**Transverse speed of sound and elastic constant C33 across crystals of space group R3m**

This memo reports transverse speed of sound and elastic constant C33 for 16 crystals of space group R3m. All values come from SevenNet-0 calculations in SevenNet.

| crystal | transverse speed of sound (km/s) | C33 (GPa) |
|---|---|---|
| GaAuTeSe | 1.130 | 54 |
| MgSnAs2 | 1.741 | 62 |
| SiGe4SnN8 | 4.328 | 409 |
| AlAuTeSe | 1.252 | 49 |
| HfTiCO | 2.432 | 205 |
| Ga5SbAs2P2 | 2.269 | 108 |
| Sc4InN5 | 3.409 | 227 |
| LuAlO3 | 3.357 | 292 |
| SrCaNF | 2.603 | 93 |
| YSc3InN5 | 4.021 | 298 |
| GaIn6Sb7 | 1.534 | 58 |
| Sc2AlGa2N5 | 4.181 | 432 |
| GaIn6P7 | 2.542 | 103 |
| ZnSiN2 | 4.071 | 360 |
| LuScPCl | 1.987 | 44 |
| Hf2GeN4 | 2.063 | 294 |

Crystals with a higher elastic constant C33 mostly have a higher transverse speed of sound as well. Hf2GeN4 and SrCaNF go the other way. Hf2GeN4 has the higher elastic constant C33, 294 GPa against 93 GPa, and still its transverse speed of sound is lower, 2.063 km/s against 2.603 km/s. Sc2AlGa2N5 tops the table in elastic constant C33 with 432 GPa. LuScPCl sits at the bottom with 44 GPa. LuAlO3 and Hf2GeN4 share almost the same elastic constant C33 (292 GPa, 294 GPa) and still differ clearly in transverse speed of sound (3.357 km/s, 2.063 km/s). The 7 crystals that contain nitrogen have a mean elastic constant C33 of 302 GPa, the others 108 GPa.